Maximum shift of a host atom and maximum gap near the Fermi level of phosphorus vacancies

Calculations with r2SCAN, run in the unnamed code, supplied the maximum shift of a host atom and maximum gap near the Fermi level of the 8 phosphorus vacancies collected in the table below.

| crystal | crystal structure | defect | max. shift of a host atom (Å) | max. gap near the Fermi level (eV) |
|---|---|---|---|---|
| Cu2WP2Cl2 | – | P vacancy, sheet, cell of 27 atoms | 0.8 | 0.38 |
| SrCaCd4P4 | C2/m | P vacancy (next to 2 Ca, 4 Cd and 1 Sr), cell of 29 atoms | 0.4 | 0.69 |
| AlP | zinc blende | P vacancy, cell of 53 atoms | 0.1 | 1.27 |
| BeSnAsP | Cc | P vacancy, cell of 31 atoms | 0.5 | 0.53 |
| Al2In2AsP3 | Cm | P vacancy (next to 1 Al and 3 In), +0.5% biaxial strain in the (001) plane, cell of 47 atoms | 0.6 | 0.99 |
| Li6PBrO5 | F-43m | P vacancy, cell of 51 atoms | 0.1 | 4.04 |
| AlIn5SbAs3P2 | P1 | P vacancy (next to 4 In), cell of 35 atoms | 0.7 | 0.34 |
| Ga3In4AsP6 | Cm | P vacancy (site 2 of 6), cell of 27 atoms | 0.5 | 0.44 |

As a rule, crystals with a larger maximum shift of a host atom here have a smaller maximum gap near the Fermi level, though the pattern is not without exceptions. The comparison between the P vacancy in Al2In2AsP3 and the P vacancy in BeSnAsP breaks the pattern. The maximum shift of a host atom is 0.6 Å for the P vacancy in Al2In2AsP3 and 0.5 Å for the P vacancy in BeSnAsP, but the maximum gap near the Fermi level of the P vacancy in Al2In2AsP3, 0.99 eV, is larger than the 0.53 eV found for the P vacancy in BeSnAsP. The P vacancy in AlIn5SbAs3P2 has the smallest maximum gap near the Fermi level in the table (0.34 eV), and the P vacancy in Li6PBrO5 the largest (4.04 eV).